Calculation setup: CHGNet 0.3.0, code the chgnet package. The table gives change in volume per atom and distance to the site's neighbours for 11 point defects in crystals that contain oxygen.

```
crystal    crystal structure                                                             defect  change in volume (%)  mean distance to neighbours (Å)
KLaTi2O6              P4/mmm                                         Na-doped, cell of 40 atoms                  -0.6                           2.8383
Cu4O3               I4_1/amd                                                            8.33% N                  -0.3                           1.8880
PbTiO3                  I4/m                                                              25% V                  -0.2                           1.9017
Ba2HfTiO6              Fm-3m                                         Fe-doped, cell of 40 atoms                   0.3                           2.0504
ZrHfO4                P2_1/m                                                            6.25% F                   0.6                           2.1764
TiSiO4                    C2                   6.25% N, +0.5% biaxial strain in the (110) plane                   0.7                           1.7432
TiO2                    Imma  Sb-doped, +3% biaxial strain in the (100) plane, cell of 30 atoms                   1.3                           2.0111
Ga2O3                   C2/m                                         Se-doped, cell of 40 atoms                   2.5                           2.1386
ThTi2O6                 C2/c                                                             25% In                   3.7                           2.1540
CuRhO2                  R-3m                                         Pb-doped, cell of 28 atoms                   5.2                           2.4331
BeO                 wurtzite                                                            6.25% P                   8.7                           1.9834
```

I see no consistent connection between distance to the site's neighbours and change in volume per atom in these data. The distance to the site's neighbours of Sb-doped TiO2 (2.0111 Å) is close to that of BeO with 6.25% P (1.9834 Å). Their change in volume per atom values, 1.3 % and 8.7 %, are not.